### Values of Young's modulus, minimum direct gap and bulk modulus across crystals of two elements

The table below holds the Young's modulus, minimum direct gap and bulk modulus of 13 crystals of two elements, obtained from r2SCAN+rVV10 calculations performed in VASP.

| crystal | structure | Young's modulus (GPa) | minimum direct gap (eV) | bulk modulus (GPa) |
|---|---|---|---|---|
| PbS2 | P6_3mc | 44.73 | 0.544 | 34.4 |
| BP | P-6m2 | 115.41 | 0.970 | 71.2 |
| MoTe2 | P6_3/mmc | 71.26 | 1.081 | 39.9 |
| ScN | rock salt | 407.34 | 1.274 | 217.0 |
| YN | P6_3/mmc | 144.24 | 1.350 | 140.2 |
| CdS | zinc blende | 43.96 | 1.504 | 63.3 |
| SnS2 | Fd-3m | 77.77 | 1.547 | 48.3 |
| MoS2 | P6_3/mmc | 98.09 | 1.745 | 58.8 |
| SnO2 | fluorite | 205.24 | 2.329 | 245.2 |
| PbO | P4/nmm | 53.31 | 2.599 | 40.8 |
| CdF2 | fluorite | 97.88 | 4.185 | 118.5 |
| HfO2 | fluorite | 328.60 | 4.337 | 282.7 |
| CO2 | Pa-3 | 16.26 | 7.436 | 13.9 |

The minimum direct gap and the bulk modulus show no clear relation in this table. Crystals that contain oxygen, 4 in number, average 4.175 eV in minimum direct gap, while the rest average 1.578 eV. At the extremes of minimum direct gap lie CO2, with 7.436 eV, and PbS2, with 0.544 eV.